Results for crystals that contain arsenic: transverse speed of sound, formation energy and shear modulus

For 7 crystals that contain arsenic, the transverse speed of sound, formation energy and shear modulus were calculated with PBEsol using GPAW, and the table gives the results.

```json
[
  {"crystal": "Li6SbAs", "structure": "P4/mmm", "transverse speed of sound (km/s)": 3.1, "formation energy (eV/atom)": -0.6589, "shear modulus (GPa)": 30},
  {"crystal": "NaTiAs", "structure": "P4/nmm", "transverse speed of sound (km/s)": 2.2, "formation energy (eV/atom)": -0.5791, "shear modulus (GPa)": 20},
  {"crystal": "ZnCuAs", "structure": "half-Heusler", "transverse speed of sound (km/s)": 1.5, "formation energy (eV/atom)": 0.0248, "shear modulus (GPa)": 15},
  {"crystal": "Al2In2As3P", "structure": "Amm2", "transverse speed of sound (km/s)": 2.7, "formation energy (eV/atom)": -0.3221, "shear modulus (GPa)": 34},
  {"crystal": "Li6SbAs", "structure": "P4/nmm", "transverse speed of sound (km/s)": 3.1, "formation energy (eV/atom)": -0.6620, "shear modulus (GPa)": 30},
  {"crystal": "Mg3As2", "structure": "P-3m1", "transverse speed of sound (km/s)": 2.7, "formation energy (eV/atom)": -0.6041, "shear modulus (GPa)": 26},
  {"crystal": "MgCdGe2As4", "structure": "I-4", "transverse speed of sound (km/s)": 2.3, "formation energy (eV/atom)": -0.1450, "shear modulus (GPa)": 27}
]
```

ZnCuAs has the highest formation energy, 0.0248 eV/atom, while Li6SbAs (P4/nmm) has the lowest, -0.6620 eV/atom. Where the formation energy is higher, the transverse speed of sound is usually lower. Compare Al2In2As3P with NaTiAs: the formation energy is -0.3221 eV/atom against -0.5791 eV/atom, while the transverse speed of sound is 2.7 km/s against 2.2 km/s, so Al2In2As3P has the higher transverse speed of sound despite the higher formation energy.